Below are maximum atomic spin moment and effective electron mass for 6 crystals that contain manganese. Every value comes from r2SCAN calculations done in the unnamed plane-wave code. Structures were relaxed beforehand with PBEsol.

| crystal | structure | max. spin moment of an atom (μB) | electron mass (mₑ) |
|---|---|---|---|
| MnCd2SiO6 | Fm-3m | 2.37 | 0.7 |
| Sr2MnGeO6 | P-3m1 | 2.49 | 2.1 |
| TiMnO4 | Pmn2_1 | 2.53 | 2.5 |
| Sr2MnTeO6 | I4/m | 4.05 | 0.6 |
| MnCdTeSe | Cm | 4.17 | 0.2 |
| MnCdSe2 | Cm | 4.23 | 0.2 |

As a rule, though with exceptions, the effective electron mass is smaller in crystals whose maximum atomic spin moment is larger. An exception is TiMnO4 against MnCd2SiO6. Its maximum atomic spin moment is larger (2.53 μB against 2.37 μB), yet its effective electron mass is larger (2.5 mₑ against 0.7 mₑ). Range of maximum atomic spin moment: from 2.37 μB for MnCd2SiO6 up to 4.23 μB for MnCdSe2.